# Comparing crystals of space group Amm2 by minimum optical phonon frequency, bulk modulus, Young's modulus and Poisson's ratio

What follows is a set of 11 crystals of space group Amm2, with the minimum optical phonon frequency, bulk modulus, Young's modulus and Poisson's ratio of each worked out by calculation with PET-OMAD-S in UPET.

```
crystal     min. optical phonon at Γ (cm⁻¹)  bulk modulus (GPa)  Young's modulus (GPa)  Poisson's ratio
Zr2TiNbSi8                            154.3                 136                  228.1           0.2203
TiW2CN2                               127.5                 320                  461.6           0.2594
Mo6BC3                                111.1                 317                  308.2           0.3379
TaNb4CN4                               98.0                 294                  453.2           0.2434
Ti2Pd3WGe3                             92.8                 175                  163.4           0.3446
Ti10SiGe5                              84.8                 130                  180.9           0.2680
HfTa3Si8                               79.4                 157                  187.3           0.3013
WGeO5                                  70.1                 191                  219.1           0.3090
Al4As3P                                66.7                  71                   95.0           0.2768
Ga2In2SbP3                             40.3                  62                   76.8           0.2930
GePb4C3                                39.6                  68                   78.5           0.3086
```

A higher Young's modulus tends to go with a higher minimum optical phonon frequency in this table. The trend is not without exceptions. The Young's modulus of WGeO5 is higher than that of Ti2Pd3WGe3, 219.1 GPa compared with 163.4 GPa, but the minimum optical phonon frequency of WGeO5 is lower: 70.1 cm⁻¹ against 92.8 cm⁻¹. A further exception comes from TaNb4CN4 and Zr2TiNbSi8. The Young's modulus of TaNb4CN4 is higher, 453.2 GPa compared with 228.1 GPa, but its minimum optical phonon frequency of 98.0 cm⁻¹ is lower than the 154.3 cm⁻¹ found for Zr2TiNbSi8. If the table is split in two, the 4 crystals that contain titanium average 114.8 cm⁻¹ in minimum optical phonon frequency, while the remaining ones average 72.2 cm⁻¹. Of all the crystals here, Zr2TiNbSi8 has the highest minimum optical phonon frequency, at 154.3 cm⁻¹, and GePb4C3 the lowest minimum optical phonon frequency, at 39.6 cm⁻¹.

Not all of these crystals have necessarily been made, and calculations like these cannot show whether they can be. Some exist only in theory.